## Calculated estimated Vickers hardness and maximum zone-centre phonon frequency without LO shift of crystals of space group R3m

Please find below the estimated Vickers hardness and maximum zone-centre phonon frequency without LO shift of 10 crystals of space group R3m, which I calculated with PET-MAD-S 1.6 in UPET.

```
crystal     estimated Vickers hardness (GPa)  max. phonon at Γ, no LO shift (cm⁻¹)
In2SbAs                                  3.2                                   204
In7Sb6As                                 3.2                                   210
Al3GaInSb5                               3.8                                   319
AlGa4Sb5                                 4.2                                   319
In5As3P2                                 3.9                                   323
In5AsP4                                  4.3                                   334
Al7Sb5As2                                4.6                                   358
AlGa4As5                                 6.1                                   374
Si6GeSn                                  6.8                                   478
Ge4Sn7C3                                 5.1                                   590
```

Of the crystals in the table, Ge4Sn7C3 has the highest maximum zone-centre phonon frequency without LO shift, at 590 cm⁻¹, and In2SbAs has the lowest maximum zone-centre phonon frequency without LO shift, at 204 cm⁻¹. The maximum zone-centre phonon frequency without LO shift and the estimated Vickers hardness tend to rise together: crystals with a higher maximum zone-centre phonon frequency without LO shift mostly show a higher estimated Vickers hardness. For In5As3P2 and AlGa4Sb5 the tendency is reversed. The maximum zone-centre phonon frequency without LO shift is 323 cm⁻¹ for In5As3P2 and 319 cm⁻¹ for AlGa4Sb5, while the estimated Vickers hardness is 3.9 GPa and 4.2 GPa, so that the estimated Vickers hardness of In5As3P2 is lower despite its higher maximum zone-centre phonon frequency without LO shift.